Here we give the densities of states near the Fermi level of 14 crystals that contain carbon. The values come from r2SCAN calculations in VASP. The atomic positions and cells had been relaxed with PBEsol before these runs. The mean atomic mass comes from the formula alone, not from the calculations.

```
crystal      structure  mean atomic mass (u)  DOS within 0.2 eV of the Fermi level (states/eV per atom)
Hf4NbC5         I4/mmm                 86.69                                                      0.187
Hf4CN3            R-3m                 96.00                                                      0.255
Ru4GeC3            R3m                 64.12                                                      0.589
FeCO3             R-3c                 23.17                                                      0.812
Si3C             P-3m1                 24.07                                                      0.184
Hf2TiCN2        I4/mmm                 74.15                                                      0.260
Si7C                R3                 26.08                                                      0.112
TaSi2Ge2C         P3m1                 65.73                                                      0.312
Ta2Nb2CN3         C2/m                 75.22                                                      0.298
Si3Ge2Sn2C3        R3m                 50.30                                                      0.161
TaNb2WC4          Pmm2                 74.83                                                      0.584
HfTi3C2N2         Pmm2                 46.77                                                      0.259
ZrHf2C2N         P-3m1                 81.04                                                      0.152
FeSe3C            R-3c                 60.95                                                      0.283
```

We see no clear link between the density of states near the Fermi level and the mean atomic mass in these data. Group the crystals that contain silicon. There are 4 of them, with a mean density of states near the Fermi level of 0.192 states/eV per atom. The others average 0.368 states/eV per atom. FeCO3 has the highest density of states near the Fermi level in the table, 0.812 states/eV per atom. Si7C has the lowest, 0.112 states/eV per atom.

Some of these crystals exist only on paper. Calculations like these do not show which ones can be made.